**Computed formation energy, volume per atom and density of crystals that contain zirconium**

The formation energy, volume per atom and density of 8 crystals that contain zirconium were determined by PBEsol calculations in GPAW and are presented below.

```
crystal              formation energy (eV/atom)  volume per atom (Å³)  density (g/cm³)
Zr2Si3C5 (P3m1)                          -0.053                  12.6            4.312
ZrNiSiGe (Pm)                            -0.464                  15.4            6.756
Zr2Si3Ge (C2)                            -0.658                  16.5            5.678
ZrHfAl2Au2 (P-62m)                       -0.646                  18.1           10.957
Zr6VTe2 (P-62m)                          -0.498                  20.9            7.544
Zr10AlCd6Sn (P-31m)                      -0.159                  21.0            7.621
Zr3TeSe3S2 (R3)                          -1.349                  25.0            5.187
CsLaZr2Se6 (P-6m2)                       -1.339                  26.4            5.848
```

Within this table, no clear relation between the density and the volume per atom is apparent. The density equals the mean atomic mass divided by the volume per atom. With the mass in u and the volume in Å³, multiplication by 1.6605 gives the density in g/cm³. Separating the 3 crystals that contain silicon from the rest gives mean density values of 5.582 g/cm³ and 7.431 g/cm³, respectively.